The volume per atom and formation energy of crystals of space group P-6

This table collects calculated volume per atom and formation energy for 6 crystals of space group P-6. The calculations were carried out in VASP 6.6.1 with PBEsol.

| crystal | volume per atom (Å³) | formation energy (eV/atom) |
|---|---|---|
| Pd6Si2Ge | 14.2 | -0.7123 |
| Pd3Pt3Si2Ge | 14.5 | -0.6994 |
| Ti6FeTeS | 15.3 | -0.6652 |
| SrHfZn6Ge3 | 17.5 | -0.2410 |
| Zr6AlGaCo | 19.3 | -0.4022 |
| Ca2AlCd2As | 23.1 | -0.5152 |

On the whole, crystals with a larger volume per atom also have a higher formation energy, although the pattern is not perfect. One exception concerns Ca2AlCd2As and SrHfZn6Ge3. The volume per atom is larger for Ca2AlCd2As (23.1 Å³) than for SrHfZn6Ge3 (17.5 Å³), while the formation energy of Ca2AlCd2As, at -0.5152 eV/atom, is lower than that of SrHfZn6Ge3, at -0.2410 eV/atom. Ca2AlCd2As comes out with the largest volume per atom in the table, 23.1 Å³, whilst Pd6Si2Ge has the smallest volume per atom, 14.2 Å³. For the 3 crystals that contain germanium, the average volume per atom comes to 15.4 Å³, against 19.2 Å³ for the remaining crystals.